**Results for point defects in crystals that contain tungsten: outward shift of the neighbours and defect formation energy**

The table below lists the outward shift of the neighbours and defect formation energy of 16 point defects in crystals that contain tungsten, all calculated with PET-MAD-S 1.6 in UPET 0.3.1.

```json
[
  {"crystal": "TaWN2", "crystal structure": "P3m1", "defect": "N vacancy (next to 4 W), +0.8% biaxial strain in the (0001) plane, cell of 31 atoms", "mean outward shift of neighbours (Å)": -0.2, "defect formation energy (eV)": 1.23},
  {"crystal": "WMoC", "crystal structure": "P2_12_12", "defect": "W vacancy, cell of 23 atoms", "mean outward shift of neighbours (Å)": -0.1, "defect formation energy (eV)": 2.30},
  {"crystal": "WMoSi4", "crystal structure": "P2", "defect": "Mo vacancy (site 1 of 3), cell of 35 atoms", "mean outward shift of neighbours (Å)": -0.1, "defect formation energy (eV)": 2.76},
  {"crystal": "Ir3W", "crystal structure": "P6_3/mmc", "defect": "Ir vacancy, cell of 23 atoms", "mean outward shift of neighbours (Å)": 0.0, "defect formation energy (eV)": 2.64},
  {"crystal": "W2C", "crystal structure": "P-31m", "defect": "C vacancy (site 1 of 2), cell of 26 atoms", "mean outward shift of neighbours (Å)": 0.0, "defect formation energy (eV)": 0.95},
  {"crystal": "W7Mo", "crystal structure": "P-4m2", "defect": "Mo vacancy, cell of 31 atoms", "mean outward shift of neighbours (Å)": 0.0, "defect formation energy (eV)": 3.59},
  {"crystal": "W2MoN3", "crystal structure": "P-6m2", "defect": "W-on-Mo antisite, cell of 24 atoms", "mean outward shift of neighbours (Å)": 0.0, "defect formation energy (eV)": 0.58},
  {"crystal": "TaW3", "crystal structure": "Fm-3m", "defect": "W-on-Ta antisite, cell of 32 atoms", "mean outward shift of neighbours (Å)": 0.0, "defect formation energy (eV)": 0.30},
  {"crystal": "Ti3WC4", "crystal structure": "R-3m", "defect": "W vacancy, cell of 31 atoms", "mean outward shift of neighbours (Å)": 0.0, "defect formation energy (eV)": 3.47},
  {"crystal": "NbW2CN2", "crystal structure": "P-6m2", "defect": "N vacancy, cell of 23 atoms", "mean outward shift of neighbours (Å)": 0.0, "defect formation energy (eV)": 2.11},
  {"crystal": "WMo7N8", "crystal structure": "Pmm2", "defect": "Mo vacancy (site 1 of 5), cell of 31 atoms", "mean outward shift of neighbours (Å)": 0.0, "defect formation energy (eV)": 0.27},
  {"crystal": "WN", "crystal structure": "WC type", "defect": "N vacancy, cell of 35 atoms", "mean outward shift of neighbours (Å)": 0.0, "defect formation energy (eV)": 0.58},
  {"crystal": "W3Si5Ge", "crystal structure": "Fmm2", "defect": "Ge-on-W antisite (next to 3 Ge and 7 Si), cell of 27 atoms", "mean outward shift of neighbours (Å)": 0.1, "defect formation energy (eV)": 4.56},
  {"crystal": "WS2", "crystal structure": "–", "defect": "S-on-W antisite, sheet, cell of 36 atoms", "mean outward shift of neighbours (Å)": 0.1, "defect formation energy (eV)": 7.24},
  {"crystal": "WB4", "crystal structure": "Immm", "defect": "B vacancy, cell of 39 atoms", "mean outward shift of neighbours (Å)": 0.1, "defect formation energy (eV)": 1.87},
  {"crystal": "W3MoN4", "crystal structure": "Cm", "defect": "W vacancy (site 3 of 3), cell of 23 atoms", "mean outward shift of neighbours (Å)": 0.1, "defect formation energy (eV)": -2.47}
]
```

In terms of defect formation energy, the W vacancy in W3MoN4 sits at the low end with -2.47 eV and the S-on-W antisite in WS2 at the high end with 7.24 eV. The outward shift of the neighbours and the defect formation energy show no obvious trend against each other in this set. The mean defect formation energy is 0.38 eV for the 6 crystals that contain nitrogen and 2.97 eV for all other crystals in the table.